This table brings together 9 crystals that contain sulfur and their effective hole mass and band gap. The numbers come from PBE calculations run in CP2K. The atomic positions and cell shapes were relaxed in advance, using r2SCAN.

```
crystal,structure,hole mass (mₑ),band gap (eV)
TaNbS5,P1,1.772,0.36
ZnHgS2,P6_3mc,0.173,0.39
Cd6Te4SeS,P3,0.163,0.40
AgSbSeS,R3m,0.177,0.80
Si2GeSnS8,P3,1.078,0.83
Zr3HfS8,Amm2,0.389,0.85
CdS,P6_3mc,0.306,1.09
Zn2CdSe2S,P1,0.283,1.14
ZnS,P6_3mc,0.396,2.15
```

For these crystals, the band gap and the effective hole mass appear to vary independently of each other.